**Calculated longitudinal speed of sound, Young's modulus and transverse speed of sound of crystals that contain oxygen**

Set out below are the longitudinal speed of sound, Young's modulus and transverse speed of sound of 7 crystals that contain oxygen. Every value was calculated with the chgnet package, using CHGNet 0.3.0+D3(BJ).

<table>
<tr><th>crystal</th><th>longitudinal speed of sound (km/s)</th><th>Young's modulus (GPa)</th><th>transverse speed of sound (km/s)</th></tr>
<tr><td>LiV4BiO12 (P-1)</td><td>4.60</td><td>71</td><td>2.377</td></tr>
<tr><td>Li2TaAsO6 (R3)</td><td>4.73</td><td>94</td><td>2.454</td></tr>
<tr><td>Lu2NbVO8 (C2)</td><td>5.28</td><td>114</td><td>2.369</td></tr>
<tr><td>HfWO5 (Cc)</td><td>4.33</td><td>127</td><td>2.441</td></tr>
<tr><td>ZrHfW2O10 (P1)</td><td>4.61</td><td>127</td><td>2.578</td></tr>
<tr><td>Sc3In3WO12 (R3)</td><td>5.86</td><td>137</td><td>2.859</td></tr>
<tr><td>ZrHfMo2O8 (P2/m)</td><td>6.76</td><td>219</td><td>3.272</td></tr>
</table>

In most cases, the crystal with the higher Young's modulus of a given pair is also the one with the higher transverse speed of sound. The tendency does not hold for Lu2NbVO8 and LiV4BiO12. Although the Young's modulus of Lu2NbVO8 is higher (114 GPa as against 71 GPa), its transverse speed of sound of 2.369 km/s is lower than the 2.377 km/s of LiV4BiO12. The 3 crystals that contain hafnium have a mean Young's modulus of 158 GPa, the remainder one of 104 GPa. No crystal in the table exceeds ZrHfMo2O8 in Young's modulus (219 GPa), and none falls below LiV4BiO12 (71 GPa).